Table of volume per atom and formation energy: crystals that contain germanium

Calculated with WC in SIESTA 5.4.2: volume per atom and formation energy of 10 crystals that contain germanium.

<table>
<tr><th>crystal</th><th>structure</th><th>volume per atom (Å³)</th><th>formation energy (eV/atom)</th></tr>
<tr><td>GeSnO4</td><td>I4_1md</td><td>11.158</td><td>−1.58</td></tr>
<tr><td>Hf2GeSnO8</td><td>Cmm2</td><td>11.794</td><td>−2.65</td></tr>
<tr><td>ZrHfCo4Ge4</td><td>Cmmm</td><td>14.333</td><td>−0.45</td></tr>
<tr><td>ZnGeO2</td><td>Pmc2_1</td><td>14.665</td><td>−1.38</td></tr>
<tr><td>Pd4SiGe3</td><td>Pm</td><td>15.820</td><td>−0.50</td></tr>
<tr><td>Ge3Se2O4</td><td>C2</td><td>19.331</td><td>−0.94</td></tr>
<tr><td>Ge2SnSe3</td><td>Immm</td><td>24.055</td><td>−0.34</td></tr>
<tr><td>SrGe2</td><td>CdI2 type</td><td>25.193</td><td>−0.62</td></tr>
<tr><td>Ge5Sn2Te7</td><td>C2/m</td><td>28.110</td><td>−0.15</td></tr>
<tr><td>KNaGeAs2</td><td>Ima2</td><td>28.259</td><td>−0.35</td></tr>
</table>

28.259 Å³ for KNaGeAs2 is the largest volume per atom listed. The smallest is 11.158 Å³, for GeSnO4. As a rule, where the formation energy is higher, the volume per atom is larger too.

Against the trend, ZrHfCo4Ge4 has a higher formation energy than Ge3Se2O4, −0.45 eV/atom against −0.94 eV/atom, and a volume per atom that is smaller, 14.333 Å³ against 19.331 Å³. Averaged over the 4 crystals that contain oxygen, the volume per atom comes to 14.237 Å³. Over the others it comes to 22.628 Å³.